This table contains calculated values of the mean nearest-neighbour distance and density for 11 crystals of space group Cm that contain nitrogen. The calculations were made with PET-MAD-S 1.6 in UPET. The mean atomic mass is not a calculated result but follows from the formula.

\begin{tabular}{lrrr}
\hline
crystal & mean nearest-neighbour distance (Å) & mean atomic mass (u) & density (g/cm³) \\
\hline
AlB3As2N2 & 1.776 & 30 & 4.50 \\
Al3Ga2InN6 & 1.916 & 35 & 5.04 \\
AlGaPN & 2.056 & 35 & 3.92 \\
YSc3GaN5 & 2.149 & 36 & 5.11 \\
Al5InAs2N4 & 2.025 & 38 & 4.31 \\
YScAlInN4 & 2.129 & 41 & 5.72 \\
In8AsN7 & 2.186 & 68 & 6.74 \\
Al2In4As5N & 2.369 & 75 & 5.23 \\
TaNbN2 & 2.158 & 75 & 11.55 \\
VWN & 2.004 & 83 & 12.28 \\
ZrHf5Ga2N2 & 2.354 & 115 & 11.62 \\
\hline
\end{tabular}

The highest density in the table is found for VWN (12.28 g/cm³), the lowest for AlGaPN (3.92 g/cm³). A tendency is seen for the mean atomic mass to be higher in crystals whose density is higher. An exception is Al3Ga2InN6: its density is higher than that of Al5InAs2N4 (5.04 g/cm³ against 4.31 g/cm³), yet its mean atomic mass is lower (35 u against 38 u). For Al5InAs2N4, heavier atoms are combined with a lower density than for Al3Ga2InN6. The explanation lies in the volume per atom, which is 14.614 Å³ for Al5InAs2N4 and only 11.521 Å³ for Al3Ga2InN6. The mean density is 4.79 g/cm³ for the 6 crystals that contain aluminium and 9.46 g/cm³ for all others in the table. The density of TaNbN2 (11.55 g/cm³) is close to that of ZrHf5Ga2N2 (11.62 g/cm³), while the mean atomic mass differs markedly: 75 u against 115 u.